**Calculated Young's modulus, transverse speed of sound and lattice parameter a of crystals of space group Pmmm that contain platinum**

Listed below are 13 crystals of space group Pmmm that contain platinum together with their Young's modulus, transverse speed of sound and lattice parameter a. Each value comes from a calculation with MACE-MPA-0 in MACE 0.3.16.

```json
[
  {"crystal": "Hf2GaPt", "Young's modulus (GPa)": 126.60, "transverse speed of sound (km/s)": 1.819, "a (Å)": 3.042},
  {"crystal": "Hf4AlGaPt2", "Young's modulus (GPa)": 129.00, "transverse speed of sound (km/s)": 1.875, "a (Å)": 3.055},
  {"crystal": "Mn2PdPt", "Young's modulus (GPa)": 138.02, "transverse speed of sound (km/s)": 2.119, "a (Å)": 2.970},
  {"crystal": "CoNiPt2", "Young's modulus (GPa)": 255.17, "transverse speed of sound (km/s)": 2.494, "a (Å)": 2.709},
  {"crystal": "Fe2Ni2PdPt3", "Young's modulus (GPa)": 230.58, "transverse speed of sound (km/s)": 2.512, "a (Å)": 3.867},
  {"crystal": "MnCo3Pd2Pt2", "Young's modulus (GPa)": 209.31, "transverse speed of sound (km/s)": 2.526, "a (Å)": 3.765},
  {"crystal": "MnCoPdPt", "Young's modulus (GPa)": 209.87, "transverse speed of sound (km/s)": 2.570, "a (Å)": 3.690},
  {"crystal": "CoNi2Pt", "Young's modulus (GPa)": 234.90, "transverse speed of sound (km/s)": 2.674, "a (Å)": 2.627},
  {"crystal": "FePt2Mo", "Young's modulus (GPa)": 310.07, "transverse speed of sound (km/s)": 2.801, "a (Å)": 2.737},
  {"crystal": "Fe2CoNi3Pt2", "Young's modulus (GPa)": 259.01, "transverse speed of sound (km/s)": 2.871, "a (Å)": 3.702},
  {"crystal": "Fe5Ni4Pt", "Young's modulus (GPa)": 216.64, "transverse speed of sound (km/s)": 2.910, "a (Å)": 2.589},
  {"crystal": "MnCoNiPt", "Young's modulus (GPa)": 268.63, "transverse speed of sound (km/s)": 2.980, "a (Å)": 3.712},
  {"crystal": "MnFeNi5Pt", "Young's modulus (GPa)": 255.60, "transverse speed of sound (km/s)": 3.095, "a (Å)": 3.644}
]
```

The transverse speed of sound and the Young's modulus mostly move in the same direction. A crystal with a higher transverse speed of sound usually also has a higher Young's modulus. One exception: MnCoPdPt has a higher transverse speed of sound than CoNiPt2 (2.570 km/s against 2.494 km/s), while the Young's modulus of MnCoPdPt is lower (209.87 GPa against 255.17 GPa). MnFeNi5Pt and FePt2Mo likewise go against the tendency. With a transverse speed of sound of 3.095 km/s, MnFeNi5Pt is above FePt2Mo at 2.801 km/s. Even so, the Young's modulus of MnFeNi5Pt is lower: 255.60 GPa against 310.07 GPa.